Band gap, effective electron mass and formation energy computed for crystals that contain arsenic

For this table I ran VASP with PBE+D3(BJ) on 12 crystals that contain arsenic and took their band gap, effective electron mass and formation energy from the output. The column with the mean atomic mass is taken from the formula, not from the calculations.

<table>
<tr><th>crystal</th><th>structure</th><th>mean atomic mass (u)</th><th>band gap (eV)</th><th>electron mass (mₑ)</th><th>formation energy (eV/atom)</th></tr>
<tr><td>SbAsF6</td><td>Pm</td><td>38.83</td><td>4.7</td><td>1.701</td><td>−2.232</td></tr>
<tr><td>As5P3O12</td><td>P1</td><td>32.98</td><td>3.0</td><td>1.127</td><td>−1.358</td></tr>
<tr><td>LiAsBr4</td><td>C2/m</td><td>66.91</td><td>1.9</td><td>0.541</td><td>−1.014</td></tr>
<tr><td>AlB5As3N3</td><td>C2</td><td>28.98</td><td>0.9</td><td>0.538</td><td>−0.152</td></tr>
<tr><td>As4P3Cl3</td><td>Pc</td><td>49.90</td><td>0.7</td><td>0.526</td><td>−0.106</td></tr>
<tr><td>Ca3AsPO8</td><td>R3m</td><td>27.24</td><td>4.4</td><td>0.518</td><td>−2.645</td></tr>
<tr><td>BiAsS2I2</td><td>Pmc2_1</td><td>100.30</td><td>1.4</td><td>0.402</td><td>−0.483</td></tr>
<tr><td>GePbAsP</td><td>R3m</td><td>96.43</td><td>0.3</td><td>0.332</td><td>0.128</td></tr>
<tr><td>CaAsTe3</td><td>R-3</td><td>99.56</td><td>0.8</td><td>0.317</td><td>−0.510</td></tr>
<tr><td>ZnCdAs2S6</td><td>C2</td><td>52.00</td><td>1.6</td><td>0.237</td><td>−0.295</td></tr>
<tr><td>As2Se2S</td><td>Cm</td><td>67.97</td><td>0.7</td><td>0.160</td><td>−0.153</td></tr>
<tr><td>Al2SbAs</td><td>P3m1</td><td>62.66</td><td>0.3</td><td>0.108</td><td>−0.200</td></tr>
</table>

I see a general trend: a larger effective electron mass usually comes with a larger band gap. An exception I noticed is As4P3Cl3: its effective electron mass of 0.526 mₑ is above the 0.237 mₑ of ZnCdAs2S6, but its band gap, 0.7 eV, is smaller than the 1.6 eV I get for ZnCdAs2S6.